## Crystals of three elements: band gaps

Calculations with HSE06@PBE in GPAW 26.7.0 give the band gaps of 13 crystals of three elements, collected in the table below. Before these calculations, the crystal structures had been relaxed with PBEsol. The mean atomic mass is not a result of the calculations. It follows directly from the chemical formula.

| crystal | mean atomic mass (u) | band gap (eV) |
|---|---|---|
| Zr3Sn3N8 (Imm2) | 53 | 2.11 |
| Na4H3F (P4/mmm) | 14 | 5.06 |
| ZrRuN2 (R-3m) | 55 | 1.71 |
| Be3Te2S (Cc) | 52 | 2.64 |
| KClO3 (P2_1/m) | 25 | 7.19 |
| Cs2HF (R-3m) | 71 | 4.34 |
| InAlN2 (Pmc2_1) | 42 | 2.49 |
| MgPbSe2 (R-3m) | 97 | 1.13 |
| CaY2Te4 (P2/m) | 104 | 1.26 |
| NaPbI3 (cubic perovskite) | 122 | 1.49 |
| Hf3GeO8 (Pmm2) | 61 | 3.64 |
| Ba2Hf7S16 (R-3) | 81 | 2.58 |
| LaAlO3 (R-3c) | 43 | 5.95 |

- KClO3 tops the list for band gap with 7.19 eV, while MgPbSe2 comes last with 1.13 eV.
- As a rule, the band gap falls as the mean atomic mass rises in this table.
- Not every pair fits. With a mean atomic mass of 71 u, Cs2HF is ahead of InAlN2 at 42 u, but its band gap of 4.34 eV is larger than the 2.49 eV of InAlN2.